Runs in VASP 6.6.1 with PBE+U gave the volume per atom, net spin moment per atom outside the frozen 4f shells and formation energy of the 18 crystals that contain samarium listed in the table. The column for mean atomic mass came from the chemical formula alone, not from any calculation.

```
crystal      structure  mean atomic mass (u)  volume per atom (Å³)  net moment per atom, without frozen 4f (μB)  formation energy (eV/atom)
SmNiO3            Pnma                  51.4                 11.36                                        0.200                       -2.47
SmCrO3            Pnma                  50.1                 11.78                                        0.000                       -3.18
SmGdFe4Co13        R3m                  68.3                 13.01                                        1.127                       -0.08
SmGd2Fe6Ni3       R-3m                  81.3                 15.48                                        0.052                       -0.11
Sm2MnNiO6       P2_1/c                  51.0                 11.56                                        0.500                       -2.82
SmEu2Ru6Sn5       Immm                 118.2                 21.25                                        0.945                       -0.21
Sm2CoNiO6       P2_1/c                  51.4                 11.29                                        0.300                       -2.58
SmEuPt2Ge2        Pmmn                 139.6                 21.34                                        1.164                       -0.97
Sm2CoO4           Cmce                  60.5                 13.17                                        0.000                       -3.04
Sm2EuS4          I-42d                  83.0                 22.64                                        1.000                       -2.37
SmEuB12          Fm-3m                  30.9                 10.17                                        0.000                       -0.47
PrSm2NiO6       Cmc2_1                  59.6                 14.78                                        0.300                       -3.10
SmEu2Mg4Al7       Immm                  52.9                 22.87                                        0.000                       -0.21
SrSm2MnO5       P4/mbm                  58.1                 14.14                                        0.333                       -3.14
SmGd2Rh9          R-3m                 115.9                 17.75                                        1.143                       -0.52
Sm2NiPtO6       P2_1/c                  65.0                 12.18                                        0.200                       -2.54
SmVO4         I4_1/amd                  44.2                 14.51                                        0.000                       -3.19
Sm4EuZn3Be2     P4/mmm                  96.8                 23.61                                        0.707                       -0.07
```

The table showed a tendency for the mean atomic mass to be higher in crystals whose volume per atom was larger. One case ran the other way: SmEu2Mg4Al7, with the larger volume per atom (22.87 Å³ against 13.01 Å³ for SmGdFe4Co13), had a mean atomic mass of 52.9 u, lower than the 68.3 u of SmGdFe4Co13.